The table lists the work function and maximum atomic spin moment of 11 single layers, calculated with PBEsol in GPAW 26.7.0. All structures were relaxed with PBE before these calculations.

```
crystal,work function (eV),max. spin moment of an atom (μB)
TiVS4,5.734,0.620
Fe2SeS2,5.138,0.642
Zr2HfMoTe8,4.835,0.782
ZrVS4,5.888,0.967
Hf2VS6,5.962,0.982
MgTiP2S6,4.453,0.989
HfVS4,5.898,1.001
VSbTe4,4.997,1.201
VBrO,4.927,1.832
Cr2InFeCl4O4,5.982,3.830
MnPTe3,4.412,3.872
```

Across these crystals, the work function does not follow the maximum atomic spin moment in any clear way. The maximum atomic spin moment ranges from 0.620 μB for TiVS4 to 3.872 μB for MnPTe3.